The table below gives the elastic constant C33 and lattice parameter a of 14 crystals with the wurtzite structure, calculated with PET-MAD-S 1.6+D3(BJ) in UPET.

```
crystal,C33 (GPa),a (Å)
HgTe,76.2,4.6070
CdTe,67.2,4.5978
InSb,88.8,4.5804
MgTe,60.2,4.5425
AlSb,108.1,4.3410
ZnTe,98.7,4.2802
InP,131.5,4.1434
AlAs,151.5,3.9888
BeTe,128.8,3.9663
GaP,185.1,3.8200
InN,226.5,3.5375
GaN,387.1,3.1728
AlN,363.8,3.0959
BN,1038.8,2.5359
```

Crystals with a higher elastic constant C33 tend, on the whole, to have a smaller lattice parameter a. This does not hold for HgTe and MgTe. The elastic constant C33 of HgTe is higher, at 76.2 GPa against 60.2 GPa, but its lattice parameter a is larger, at 4.6070 Å against 4.5425 Å. For BN 2.5359 Å, AlN 3.0959 Å, GaN 3.1728 Å, InN 3.5375 Å, in which one element is replaced by the next one down its group, the lattice parameter a rises each time.